### Calculated formation energy, density of states near the Fermi level and mean nearest-neighbour distance of crystals that contain hafnium

Using PBEsol in VASP, we obtain the formation energy, density of states near the Fermi level and mean nearest-neighbour distance of 9 crystals that contain hafnium. The table below lists the results.

| crystal | formation energy (eV/atom) | DOS within 0.2 eV of the Fermi level (states/eV per atom) | mean nearest-neighbour distance (Å) |
|---|---|---|---|
| Hf4Tl3 (P6/mmm) | 0.09 | 0.3 | 2.8542 |
| Hf2TiVSi4 (Pmmm) | -0.47 | 0.6 | 2.5733 |
| ZrHfB2 (P4/mmm) | -0.41 | 0.6 | 2.4121 |
| Zr3Hf2SiCN3 (Imm2) | -1.32 | 0.3 | 2.2752 |
| ZrHfN (Pmn2_1) | -1.41 | 0.5 | 2.2261 |
| Zr2HfTiN4 (I-4m2) | -1.93 | 0.4 | 2.2018 |
| Hf5MoC4 (P-3m1) | -0.60 | 0.4 | 2.2015 |
| Zr2HfVN4 (C2/m) | -1.74 | 0.4 | 2.1886 |
| HfNbPb2O6 (I4mm) | -2.35 | 0.4 | 2.1422 |

Crystals with a larger mean nearest-neighbour distance tend to have a higher formation energy as well, though the relation is not strict. An exception is ZrHfN: its mean nearest-neighbour distance of 2.2261 Å is larger than that of Hf5MoC4 (2.2015 Å), while its formation energy of -1.41 eV/atom is lower than that of Hf5MoC4 (-0.60 eV/atom).

The mean formation energy is -1.60 eV/atom among the 4 crystals that contain nitrogen and -0.75 eV/atom among the others. The formation energy is highest for Hf4Tl3, at 0.09 eV/atom, and lowest for HfNbPb2O6, at -2.35 eV/atom.